Calculated electron affinity and ionisation energy of films with (001) faces

For 15 films with (001) faces, the electron affinity and ionisation energy were calculated with SCAN, using VASP. The results are given in the following table. Structural relaxation had been carried out separately, with r2SCAN, prior to these calculations.

<table>
<tr><th>crystal</th><th>crystal structure</th><th>film</th><th>electron affinity (eV)</th><th>ionisation energy (eV)</th></tr>
<tr><td>PbO2(001)</td><td>rutile</td><td>8.5 Å</td><td>6.7</td><td>6.765</td></tr>
<tr><td>AgReO4(001)</td><td>I4_1/a</td><td>5.7 Å</td><td>5.1</td><td>7.348</td></tr>
<tr><td>BiVO4(001)</td><td>I4_1/a</td><td>11.6 Å</td><td>5.1</td><td>7.544</td></tr>
<tr><td>Ta2O5(001)</td><td>C2/c</td><td>5.4 Å</td><td>4.7</td><td>7.845</td></tr>
<tr><td>MgC2(001)</td><td>I4/mmm</td><td>16.9 Å</td><td>4.7</td><td>7.026</td></tr>
<tr><td>TiO2(001)</td><td>Pnma</td><td>18.1 Å</td><td>3.9</td><td>6.901</td></tr>
<tr><td>PbSe(001)</td><td>rock salt</td><td>9.3 Å</td><td>3.7</td><td>4.662</td></tr>
<tr><td>MgGeO2(001)</td><td>Pnma</td><td>15.1 Å</td><td>3.7</td><td>5.465</td></tr>
<tr><td>MgSe(001)</td><td>rock salt</td><td>10.9 Å</td><td>3.0</td><td>5.641</td></tr>
<tr><td>YbS(001)</td><td>rock salt</td><td>14.1 Å</td><td>3.0</td><td>5.237</td></tr>
<tr><td>NaAgCl2(001)</td><td>–</td><td>11 Å, Na at the surface</td><td>2.7</td><td>5.006</td></tr>
<tr><td>CaBr2(001)</td><td>rutile</td><td>6.6 Å</td><td>1.8</td><td>6.486</td></tr>
<tr><td>BaTeO3(001)</td><td>P2_1/m</td><td>6.8 Å</td><td>1.3</td><td>5.335</td></tr>
<tr><td>ZrTiO4(001)</td><td>P2_1</td><td>15.3 Å</td><td>1.2</td><td>4.091</td></tr>
<tr><td>RbF(001)</td><td>rock salt</td><td>8.6 Å</td><td>0.4</td><td>6.087</td></tr>
</table>

- The largest electron affinity in the table was found for PbO2(001) (6.7 eV), the smallest for RbF(001) (0.4 eV).
- The electron affinity and the ionisation energy tended to rise together: where the electron affinity was larger, the ionisation energy was usually higher as well.
- A comparison of PbSe(001) and RbF(001) gave a contrary result: PbSe(001) had a larger electron affinity (3.7 eV, against 0.4 eV for RbF(001)), but its ionisation energy was lower (4.662 eV, against 6.087 eV).